Screening of crystals of space group R-3m by elastic constant C11 and formation energy

The table below lists the elastic constant C11 and formation energy of 17 crystals of space group R-3m, all calculated with MACE-MPA-0 in MACE 0.3.16.

| crystal | C11 (GPa) | formation energy (eV/atom) |
|---|---|---|
| Sc4BN5 | 307.5 | −1.25 |
| Sc4AlN5 | 423.9 | −1.78 |
| Al4Cu | 120.5 | −0.05 |
| CsRbH2 | 25.9 | −0.21 |
| MnCdSe2 | 100.1 | −0.45 |
| Ca3Zn2O5 | 197.2 | −2.40 |
| YAlN2 | 323.2 | −1.28 |
| RbPt2S3 | 82.2 | −0.69 |
| CuScO2 | 205.4 | −2.51 |
| Co3Pd | 334.4 | 0.09 |
| LaMgPO | 138.1 | −2.11 |
| Cu3Pd3Sn2 | 193.8 | −0.27 |
| TaNbIn2Fe4 | 284.2 | 0.03 |
| Al4Ge | 75.9 | 0.30 |
| InCo4Ni2Sb | 279.9 | 0.12 |
| HgPbS2 | 59.5 | −0.24 |
| Pb2SeS | 74.7 | −0.56 |

Among these crystals, Al4Ge has the highest formation energy, at 0.30 eV/atom, while CuScO2 has the lowest formation energy, at −2.51 eV/atom. The elastic constant C11 does not follow the formation energy in any obvious way here. Averaged over the 3 crystals that contain oxygen, the formation energy is −2.34 eV/atom. For the others it is −0.45 eV/atom.